The table lists the shear modulus, lattice parameter a and elastic constant C44 of 11 crystals of space group P-62m that contain silicon, calculated with SevenNet-l3i5 in SevenNet 0.13.0. The mean atomic mass was not a result of the calculations. It followed directly from the formula. Whether each of these crystals can actually be made was not shown by the calculations. Some of them exist only on paper.

| crystal | shear modulus (GPa) | a (Å) | mean atomic mass (u) | C44 (GPa) |
|---|---|---|---|---|
| Mg6Si2B | 26.4 | 6.951 | 23.65 | 27 |
| YGaSi | 9.4 | 7.118 | 62.24 | 28 |
| PdPtSi | 27.9 | 6.445 | 109.86 | 41 |
| Zr3CuPd3Si2 | 43.2 | 6.568 | 79.18 | 59 |
| FeRhSi | 45.8 | 6.344 | 62.28 | 65 |
| Zr3Cu3PdSi2 | 49.1 | 6.361 | 69.66 | 77 |
| ZrHfMn2Si2 | 52.5 | 6.528 | 72.63 | 83 |
| Ti3Co3Si2Ge | 67.1 | 6.006 | 49.91 | 83 |
| ZrHfFe2Si2 | 50.5 | 6.438 | 72.93 | 85 |
| Ta3Co3SiGe2 | 67.8 | 6.230 | 99.22 | 92 |
| Ta6Si2B | 91.0 | 7.011 | 128.08 | 107 |

Crystals with a higher elastic constant C44 mostly had a higher shear modulus as well. One exception was ZrHfFe2Si2: its elastic constant C44 was higher than that of Ti3Co3Si2Ge (85 GPa against 83 GPa), yet its shear modulus was lower (50.5 GPa against 67.1 GPa). The calculated elastic constant C44 was highest for Ta6Si2B (107 GPa) and lowest for Mg6Si2B (27 GPa).